### Calculated formation energy, density and mean nearest-neighbour distance for crystals that contain aluminium

The table gives calculated formation energy, density and mean nearest-neighbour distance for 9 crystals that contain aluminium. The calculations were done in UPET at the PET-OMat-S+D3(BJ) level. We did not need any calculation for the mean atomic mass, because it comes straight from the formula.

\begin{tabular}{lrrrrr}
\hline
crystal & structure & formation energy (eV/atom) & density (g/cm³) & mean nearest-neighbour distance (Å) & mean atomic mass (u) \\
\hline
AlP & R-3m & -0.303 & 2.316 & 2.29 & 29 \\
AlGaInN3 & P2\_1 & -0.732 & 5.696 & 1.95 & 42 \\
AlGa2P3 & Cc & -0.462 & 3.553 & 2.36 & 43 \\
Al3Ga2InP6 & Cm & -0.449 & 3.433 & 2.37 & 43 \\
AlGa2SbP2 & Cm & -0.303 & 4.266 & 2.40 & 58 \\
Al3InAs4 & Amm2 & -0.333 & 4.269 & 2.47 & 62 \\
Al2InSbAs2 & Imm2 & -0.206 & 4.615 & 2.52 & 73 \\
AlGaIn2As4 & P-4m2 & -0.242 & 5.081 & 2.52 & 78 \\
Sc2Al2GaSb5 & Cm & -0.144 & 4.389 & 2.69 & 82 \\
\hline
\end{tabular}

In general, the formation energy and the mean nearest-neighbour distance go up together, although not in every case. This does not hold for AlP and Al3Ga2InP6, though: the formation energy of AlP is higher (-0.303 eV/atom compared with -0.449 eV/atom), yet its mean nearest-neighbour distance is smaller than that of Al3Ga2InP6 (2.29 Å compared with 2.37 Å). On average, the formation energy is -0.218 eV/atom for the 3 crystals that contain antimony and -0.420 eV/atom for the rest. Sc2Al2GaSb5 comes out with the highest formation energy in the table, -0.144 eV/atom, while AlGaInN3 has the lowest, -0.732 eV/atom.